Calculated values of defect formation energy, maximum gap near the Fermi level and maximum atomic spin moment for 10 point defects in crystals that contain bromine are collected in the table. The calculations used r2SCAN in GPAW.

```
crystal      crystal structure                                                defect  defect formation energy (eV)  max. gap near the Fermi level (eV)  max. spin moment of an atom (μB)
Cs2SnI4BrCl               I4mm                     Cl interstitial, cell of 37 atoms                         0.834                                 0.9                              0.12
RbVBr3                P6_3/mmc                          Rb vacancy, cell of 29 atoms                         2.777                                 1.4                              2.44
Sr3AsBr3                 Pm-3m                   Br-on-As antisite, cell of 28 atoms                         1.436                                 2.2                              0.00
KBr                  CsCl type                      H interstitial, cell of 33 atoms                         2.494                                 2.5                              0.22
SrHBr                   P4/nmm                          Br vacancy, cell of 23 atoms                         4.398                                 2.8                              0.02
LiBr                 rock salt                          Br vacancy, cell of 53 atoms                         4.606                                 3.6                              0.01
K2BrCl                  P4/mmm                          Br vacancy, cell of 31 atoms                         4.626                                 3.9                              0.01
CaBr2                 P4_2/mnm                          Ca vacancy, cell of 23 atoms                         2.041                                 5.0                              0.16
Na3BrCl2                I4/mmm  Na vacancy (next to 4 Br and 2 Cl), cell of 29 atoms                         4.983                                 5.5                              0.14
Cs2BrCl                 P4/mmm                          Cs vacancy, cell of 31 atoms                         5.083                                 5.5                              0.06
```

At the top of the range, the Cs vacancy in Cs2BrCl reaches a defect formation energy of 5.083 eV. At the bottom stands the Cl interstitial in Cs2SnI4BrCl with 0.834 eV. Crystals with a higher defect formation energy mostly have a larger maximum gap near the Fermi level as well, though not without exceptions. Compare the Br vacancy in SrHBr with the Ca vacancy in CaBr2: the Br vacancy in SrHBr has the higher defect formation energy, 4.398 eV against 2.041 eV, and still its maximum gap near the Fermi level (2.8 eV) is smaller than that of the Ca vacancy in CaBr2 (5.0 eV).

Defect energies are given for neutral defects, with atoms exchanged with the pure elements.